# On the maximum atomic spin moments of crystals that contain manganese

Calculations with GPAW 26.7.0 at the LDA+U level furnish the maximum atomic spin moments of the 11 crystals that contain manganese collected in the following table. The calculations start from structures that had been relaxed with PBEsol. The mean atomic mass is not a result of the calculations but follows directly from the chemical formula.

| crystal | mean atomic mass (u) | max. spin moment of an atom (μB) |
|---|---|---|
| MnInO3 (Cm) | 43.55 | 3.62 |
| MnFeSb2O6 (R3) | 45.03 | 3.45 |
| BaMnO3 (P6_3mc) | 48.05 | 2.97 |
| MnNiF4 (Cmmm) | 31.60 | 4.52 |
| CeMnAsO (P4/nmm) | 71.49 | 3.80 |
| MnNiBi2O6 (R3) | 62.76 | 3.14 |
| MnCoF4 (Cmmm) | 31.64 | 4.54 |
| BaMnO3 (R-3m) | 48.05 | 2.96 |
| MnFeF4 (Cmmm) | 31.13 | 4.53 |
| BaMnO3 (P6_3/mmc) | 48.05 | 2.97 |
| MnCoCu2O4 (I-4m2) | 38.12 | 3.96 |

- Of the crystals in the table, MnCoF4 has the largest maximum atomic spin moment, at 4.54 μB, and BaMnO3 (R-3m) the smallest, at 2.96 μB.
- On the whole, crystals with a larger maximum atomic spin moment have a lower mean atomic mass, though the tendency is not without exceptions.
- The tendency does not hold for CeMnAsO and BaMnO3 (P6_3mc). Although the maximum atomic spin moment of CeMnAsO is larger (3.80 μB as against 2.97 μB), its mean atomic mass of 71.49 u is higher than the 48.05 u of BaMnO3 (P6_3mc).
- Those crystals that contain oxygen, 8 in number, average 3.36 μB in maximum atomic spin moment, whereas the rest average 4.53 μB.